Crystals that contain magnesium compared by electronic permittivity and minimum direct gap

The table lists the electronic permittivity and minimum direct gap of 11 crystals that contain magnesium, which we calculate with r2SCAN in the unnamed code. The calculations start from structures relaxed with PBEsol. Unlike the other columns, the mean atomic mass comes directly from the formula rather than from the calculations.

```
crystal          electronic relative permittivity  minimum direct gap (eV)  mean atomic mass (u)
MgSiN2 (R-3m)                                4.81                    5.967                  20.1
MgSiN2 (Pna2_1)                              4.09                    5.140                  20.1
MgSiN2 (I-42d)                               4.17                    4.264                  20.1
Mg3ZnO4 (Cmmm)                               3.35                    4.223                  25.3
MgZnO2 (R-3m)                                3.72                    3.697                  30.4
MgGeN2 (R-3m)                                5.78                    3.469                  31.2
MgZnS2 (P-4m2)                               4.54                    3.273                  38.5
MgZnO2 (P-4m2)                               3.45                    2.509                  30.4
MgZnSe2 (P-4m2)                              5.22                    2.464                  61.9
MgZnTe2 (P-4m2)                              6.26                    2.157                  86.2
MgScGaSnN4 (Pm)                              5.76                    1.684                  39.2
```

The data show a broad trend in which the mean atomic mass is lower where the minimum direct gap is larger. MgGeN2 departs from this trend: its minimum direct gap is larger than that of MgZnO2 (P-4m2) (3.469 eV against 2.509 eV), yet its mean atomic mass is higher (31.2 u against 30.4 u). Separating the 3 crystals that contain silicon from the rest gives mean values of minimum direct gap of 5.124 eV and 2.934 eV, respectively. The minimum direct gap ranges from 1.684 eV for MgScGaSnN4 to 5.967 eV for MgSiN2 (R-3m).